In this exercise we look at 7 crystals with the antifluorite structure. Their lattice parameter a and density were calculated with rev-vdW-DF2, using VASP 6.6.1, and are listed in the table.

```
crystal	a (Å)	density (g/cm³)
Mg2Pd	6.276	4.2
Hf2Pd	6.394	11.8
Na2Te	7.261	3.0
Al2Pt	5.924	8.0
Li2S	5.695	1.7
Al2Pd	5.919	5.1
Al2Au	6.033	7.6
```

- Of all the crystals listed, Na2Te has the largest lattice parameter a (7.261 Å) and Li2S the smallest (5.695 Å).
- In this table, no clear link between the density and the lattice parameter a can be seen.
- A mean lattice parameter a of 5.959 Å is found for the 3 crystals that contain aluminium, and one of 6.407 Å for the others.